Calculated minimum direct gap and ionisation energy for films that contain fluorine

For 7 films that contain fluorine, the minimum direct gap and ionisation energy were calculated with PBEsol, using CP2K 2026.2, and are listed in the table. Structural relaxation was done beforehand, with r2SCAN.

```
crystal,crystal structure,film,minimum direct gap (eV),ionisation energy (eV)
SrF2(111),fluorite,9.9 Å,6.6,7.8
BaClF(100),P4/nmm,10.9 Å,5.0,6.1
CsKF2(110),P4/mmm,11.4 Å,4.6,5.2
RbSrCO3F(11-20),P-6m2,10.5 Å,3.6,5.2
Ca2SF2(11-20),P-3m1,9.7 Å,3.1,4.7
BaCdAsF(100),P4/nmm,4.4 Å,0.8,3.7
BaCdSbF(100),P4/nmm,9.1 Å,0.8,3.1
```

On the whole, the ionisation energy and the minimum direct gap rise together: a higher ionisation energy mostly goes with a larger minimum direct gap. At 7.8 eV, the ionisation energy of SrF2(111) is the highest in the set. At the other end is BaCdSbF(100), with 3.1 eV. On average, the ionisation energy is 4.3 eV for the 3 crystals that contain barium, and 5.7 eV for the rest.